For 7 crystals that contain zinc, we calculated the minimum direct gaps with HSE06, using the unnamed code, and the results are collected in the table below. The crystal structures used here had been relaxed beforehand with a different method, PBEsol. The mean atomic mass in the table is not a calculated result, but follows directly from the chemical formula. It should be kept in mind that the calculations say nothing about whether each of these crystals can actually be made, and some are known only on paper.

```
crystal,mean atomic mass (u),minimum direct gap (eV)
Zn4Cd3SnO8 (Cm),53,2.060
Zn7CdO8 (Amm2),44,2.109
ZnO (wurtzite),41,2.534
ZnS (R3m),49,3.493
Mg2ZnCdO4 (P4mm),36,3.775
MgZnGe2O6 (R3),33,5.027
ZnSnF6 (R-3),37,6.248
```

The values of the minimum direct gap span from 2.060 eV, found for Zn4Cd3SnO8, to 6.248 eV, found for ZnSnF6. The minimum direct gap and the mean atomic mass largely run against each other, so a larger minimum direct gap mostly comes with a lower mean atomic mass.

Compare ZnS with Zn7CdO8. The minimum direct gap is larger for ZnS (3.493 eV against 2.109 eV), but the mean atomic mass of ZnS is higher (49 u against 44 u). Of the entries, 3 crystals contain cadmium, and their mean minimum direct gap is 2.648 eV, whereas the remaining crystals average 4.325 eV.